# Crystals that contain gold: Poisson's ratio, density of states near the Fermi level, shear modulus and longitudinal speed of sound

Calculated with PBEsol in GPAW: Poisson's ratio, density of states near the Fermi level, shear modulus and longitudinal speed of sound of 6 crystals that contain gold.

```
crystal     structure  Poisson's ratio  DOS within 0.2 eV of the Fermi level (states/eV per atom)  shear modulus (GPa)  longitudinal speed of sound (km/s)
AuPt3      Cu3Au type             0.39                                                        1.0                   62                                 4.0
AlCu2Au          Pmmm             0.38                                                        0.3                   39                                 4.4
Au2Bi     cubic Laves             0.39                                                        0.2                   28                                 3.2
CrAu3      Cu3Au type             0.41                                                        0.5                   31                                 3.6
CaAuAs   half-Heusler             0.37                                                        0.1                   20                                 3.6
InAuTe2          P3m1             0.40                                                        0.2                   11                                 3.0
```

Of all entries, AuPt3 shows the highest density of states near the Fermi level (1.0 states/eV per atom) and CaAuAs the lowest (0.1 states/eV per atom). The table shows a tendency: a higher shear modulus goes mostly with a higher density of states near the Fermi level. AlCu2Au and CrAu3 go against this. AlCu2Au has the higher shear modulus (39 GPa against 31 GPa), yet its density of states near the Fermi level is lower: 0.3 states/eV per atom against 0.5 states/eV per atom.